**Calculated density of states near the Fermi level, surface energy and band gap of films with (11-20) faces that contain gallium**

Below are density of states near the Fermi level, surface energy and band gap for 6 films with (11-20) faces that contain gallium. These are calculated values, obtained with PBE in VASP 6.6.1.

| crystal | crystal structure | film | DOS within 0.2 eV of the Fermi level (states/eV per atom) | surface energy (J/m²) | band gap (eV) |
|---|---|---|---|---|---|
| Sc4GaIn(11-20) | P-6m2 | 9.9 Å | 1.264 | 1.13 | 0.00 |
| CaGa2(11-20) | P6/mmm | 4.3 Å | 0.803 | 0.87 | 0.00 |
| HfGa(11-20) | WC type | 6.2 Å | 0.655 | 1.27 | 0.00 |
| Ga3CoCu(11-20) | P3m1 | 6.2 Å | 0.535 | 1.11 | 0.00 |
| Ti2GaAs3(11-20) | P-6m2 | 7.2 Å | 0.480 | 0.72 | 0.00 |
| AlGaPN(11-20) | R3m | 5.2 Å | 0.360 | 0.61 | 0.00 |

The density of states near the Fermi level and the surface energy tend to increase together in this table. An exception: Sc4GaIn(11-20) has a higher density of states near the Fermi level than HfGa(11-20) (1.264 states/eV per atom against 0.655 states/eV per atom), yet its surface energy of 1.13 J/m² is lower than the 1.27 J/m² of HfGa(11-20). The highest surface energy is found for HfGa(11-20), with 1.27 J/m². The lowest is found for AlGaPN(11-20), with 0.61 J/m².